# Exercise: formation energy, volume per atom and density across crystals of space group F-43m

The table below lists the calculated formation energy, volume per atom and density of 14 crystals of space group F-43m, obtained with SevenNet-0 in SevenNet.

```
crystal,formation energy (eV/atom),volume per atom (Å³),density (g/cm³)
HfNi5,-0.36,12.348,10.6
ScNbFe4,-0.28,13.535,7.4
CsRbScInF6,-3.05,20.654,4.0
CsRbSnBr6,-1.37,37.937,4.0
BaCaMgTeO6,-2.27,13.164,5.4
Ga2AsP,-0.39,22.205,4.6
TiNiCu2,-0.21,12.658,7.7
SrZrSnPbO6,-2.34,14.357,6.9
TiNbAlMo,-0.31,16.419,6.7
Nb4AlTe8,-0.47,27.540,6.6
MgCu4Sn,-0.11,14.720,7.5
MgPt4Sn,-0.44,17.969,14.2
TiCu2Ag,0.05,14.656,8.0
CsKGaAgF6,-2.42,17.225,4.5
```

Splitting the table helps. For the 3 crystals that contain caesium, the mean density is 4.2 g/cm³, and for the remaining ones it is 7.8 g/cm³. As a rule, though not without exceptions, a higher formation energy goes together with a higher density in this table. Against the tendency, ScNbFe4 combines a higher formation energy than MgPt4Sn (-0.28 eV/atom against -0.44 eV/atom) with a density that is lower (7.4 g/cm³ against 14.2 g/cm³). Turning to Ga2AsP and SrZrSnPbO6, we meet another exception. The formation energy is higher for Ga2AsP (-0.39 eV/atom) than for SrZrSnPbO6 (-2.34 eV/atom), yet the density of Ga2AsP is lower, at 4.6 g/cm³ compared with 6.9 g/cm³ for SrZrSnPbO6.